### Results for crystals of space group Pnnm that contain germanium: maximum atomic spin moment and lattice parameter c

For 8 crystals of space group Pnnm that contain germanium, the following table gives the maximum atomic spin moment and lattice parameter c as calculated with PBE in VASP 6.6.1.

| crystal | max. spin moment of an atom (μB) | c (Å) |
|---|---|---|
| YFe2Co2Ge2 | 2.3 | 3.998 |
| YFe4Ge2 | 2.3 | 4.081 |
| Sr2NiGe3 | 0.0 | 3.968 |
| LuCr2Fe2Ge2 | 1.0 | 3.930 |
| FeMo2Ge2 | 0.0 | 2.830 |
| Ca2MnGe3 | 3.5 | 4.282 |
| CrGeTe2 | 3.7 | 4.107 |
| ScFe2Co2Ge2 | 2.2 | 3.978 |

The table shows a general tendency for the maximum atomic spin moment to increase along with the lattice parameter c, although not in every case. Compared with LuCr2Fe2Ge2, Sr2NiGe3 has a larger lattice parameter c, 3.968 Å against 3.930 Å, but a maximum atomic spin moment that is smaller, 0.0 μB against 1.0 μB. Although Sr2NiGe3 and ScFe2Co2Ge2 share almost the same lattice parameter c (3.968 Å and 3.978 Å), their maximum atomic spin moment is clearly different, 0.0 μB and 2.2 μB.